# Volume per atom and density of crystals of three elements

Here are calculated volume per atom and density for 20 crystals of three elements. The calculations were done with rev-vdW-DF2 in VASP 6.6.1. Mean atomic masses are not from the calculations but from the formulas.

```
crystal    structure  mean atomic mass (u)  volume per atom (Å³)  density (g/cm³)
Bi4Te3S3         R3m                   131                  30.1             7.26
Zn3Hg2Te5      I-4m2                   124                  31.6             6.50
Sn2AsI        Pmc2_1                   110                  31.7             5.75
Re4Se5S3          Cm                   103                  19.6             8.71
TaMoSe4        P-6m2                    99                  21.3             7.70
V4Te7Se         P3m1                    98                  24.5             6.65
HfSn4Se10      P-3m1                    96                  26.1             6.12
SiGe2Pb         Pmm2                    95                  27.2             5.81
GeSnSe2         Pma2                    87                  26.0             5.59
GaInSe2        P-6m2                    86                  27.5             5.18
ScInSe3         P3m1                    79                  26.8             4.92
NbCrSe4       Pmn2_1                    77                  21.4             5.97
MgPbO2          Amm2                    66                  14.4             7.59
Al3InSe4          Cm                    64                  26.2             4.06
CrSbS3          P3m1                    54                  22.5             3.98
AlIn3O6           R3                    47                  11.7             6.61
MoSnO5        P2_1/m                    42                  12.7             5.52
Na2BrCl       P4/mmm                    40                  24.1             2.77
MgCu3O4         P4mm                    35                  12.3             4.70
B2SbN3          R-3c                    31                  10.8             4.74
```

As a rule, the higher the mean atomic mass, the larger the volume per atom, although the trend is not strict. One case against the trend: for Re4Se5S3 the mean atomic mass is 103 u and the volume per atom is 19.6 Å³, for Al3InSe4 the mean atomic mass is 64 u and the volume per atom is 26.2 Å³. The higher mean atomic mass here comes with the smaller volume per atom. The 4 crystals that contain oxygen have a mean volume per atom of 12.8 Å³. The others average 24.8 Å³.